The table lists densities of states near the Fermi level for 10 crystals that contain sodium, calculated with MS2 in VASP. All structures were relaxed with PBEsol before these calculations. Unlike the other columns, mean atomic mass is fixed by the formula.

\begin{tabular}{lrrr}
\hline
crystal & structure & DOS within 0.2 eV of the Fermi level (states/eV per atom) & mean atomic mass (u) \\
\hline
NaAlSi & P4/nmm & 0.102 & 26 \\
Na4MgCd & I422 & 0.454 & 38 \\
NaLiFe2As2 & P4mm & 0.507 & 49 \\
NaInO & P4/mmm & 0.222 & 51 \\
Na4MgAu & I422 & 0.396 & 52 \\
NaInSi & P4/nmm & 0.149 & 55 \\
NaCd & Pmmn & 0.380 & 68 \\
Na2Cd2TeC & Pmm2 & 0.044 & 68 \\
NaIn & Pmmn & 0.360 & 69 \\
NaLiFe2Bi2 & P4mm & 0.379 & 93 \\
\hline
\end{tabular}

NaLiFe2As2 has the highest density of states near the Fermi level, 0.507 states/eV per atom. Na2Cd2TeC has the lowest, 0.044 states/eV per atom. The table gives no clear connection between density of states near the Fermi level and mean atomic mass.